### Computed values of minimum direct gap, mean nearest-neighbour distance and density: crystals of space group P3m1 that contain antimony

Listed below are 7 crystals of space group P3m1 that contain antimony with their minimum direct gap, mean nearest-neighbour distance and density, as obtained from PBEsol calculations in GPAW. The mean atomic mass is not a calculated result. It follows from the chemical formula.

| crystal | minimum direct gap (eV) | mean atomic mass (u) | mean nearest-neighbour distance (Å) | density (g/cm³) |
|---|---|---|---|---|
| LiSbSe2 | 0.387 | 71.66 | 2.637 | 4.2 |
| LaAlGaSb3 | 0.402 | 100.15 | 2.733 | 5.0 |
| Ba2SbI | 1.434 | 130.83 | 3.416 | 4.3 |
| Ca2SbCl | 1.363 | 59.34 | 2.868 | 3.0 |
| Al6SbAs5 | 0.772 | 54.86 | 2.474 | 3.8 |
| Al5InSb4As2 | 0.335 | 73.88 | 2.575 | 4.4 |
| AlGa5Sb6 | 0.171 | 92.18 | 2.648 | 5.3 |

A higher mean atomic mass mostly goes with a higher density in this set. Against the trend, Ba2SbI, although its mean atomic mass (130.83 u) is higher than that of AlGa5Sb6 (92.18 u), has a density of 4.3 g/cm³, which is lower than the 5.3 g/cm³ of AlGa5Sb6. Density is mean atomic mass over volume per atom. Ba2SbI has the heavier atoms, but they take up more room (50.4 Å³ against 28.7 Å³ for AlGa5Sb6), so Ba2SbI is less dense. Among the 4 crystals that contain aluminium, the density averages 4.6 g/cm³. The other crystals average 3.8 g/cm³.